# Mean nearest-neighbour distance and density for a set of crystals of three elements

So far, 8 crystals of three elements have been calculated with r2SCAN in VASP, and their mean nearest-neighbour distance and density are listed in the table. The mean atomic mass is not a calculated result but follows from the formula.

```
crystal            mean nearest-neighbour distance (Å)  density (g/cm³)  mean atomic mass (u)
MgZrO3 (P4mm)                                   2.0100            3.842                 32.71
Ta5AlC6 (P-3m1)                                 2.2138           12.716                 83.65
Mg2Zn3O5 (Cm)                                   1.9658            4.559                 32.47
Sc2Ag2Sn (P4/mbm)                               2.8262            6.829                 84.87
ZnGeAs2 (Aem2)                                  2.4217            5.273                 71.96
CdTiO3 (Pnma)                                   2.0275            6.255                 41.65
K2BrCl (P4/mmm)                                 3.2298            2.384                 48.39
LiNbSe3 (Imm2)                                  2.5678            5.045                 67.35
```

In general, the mean atomic mass is higher where the density is higher, with some exceptions. The trend does not hold for Mg2Zn3O5 and K2BrCl. Although Mg2Zn3O5 has the higher density (4.559 g/cm³ against 2.384 g/cm³), its mean atomic mass is lower: 32.47 u against 48.39 u. For K2BrCl the atoms are heavier than for Mg2Zn3O5, yet the density is lower. The reason is the larger volume per atom of K2BrCl, 33.702 Å³ against 11.829 Å³, as density equals mean atomic mass over volume per atom.